**Computed elastic constant C11 and mean nearest-neighbour distance in crystals of two elements**

Below are 13 crystals of two elements. Their elastic constant C11 and mean nearest-neighbour distance come from MACE-MPA-0 calculations run in MACE.

| crystal | C11 (GPa) | mean nearest-neighbour distance (Å) |
|---|---|---|
| Li3Zn (Fm-3m) | 20.2 | 2.787 |
| In5Sn (R32) | 33.8 | 3.370 |
| MgGa3 (Cu3Au type) | 60.5 | 2.979 |
| In3Ni (P4/mmm) | 74.5 | 2.864 |
| TiAu (CsCl type) | 123.0 | 2.832 |
| MnPd (CsCl type) | 164.3 | 2.703 |
| Sn3N4 (P6_3/m) | 178.1 | 2.047 |
| Al3Fe (Cu3Au type) | 182.5 | 2.704 |
| Ta2Ag3 (I4/mmm) | 224.6 | 2.813 |
| Mn3Co5 (P3m1) | 304.8 | 2.427 |
| Co7Ni2 (P-31m) | 381.6 | 2.474 |
| CoRh (NiAs type) | 411.4 | 2.608 |
| TaB2 (P6/mmm) | 566.0 | 2.009 |

No crystal here has a mean nearest-neighbour distance above that of In5Sn, which is 3.370 Å, and none has one below that of TaB2, which is 2.009 Å. As a tendency, the crystals with the higher elastic constants C11 are those with the smaller mean nearest-neighbour distances, with some exceptions. In3Ni and Li3Zn go the other way. Although the elastic constant C11 of In3Ni is higher (74.5 GPa versus 20.2 GPa), its mean nearest-neighbour distance of 2.864 Å is larger than the 2.787 Å found for Li3Zn.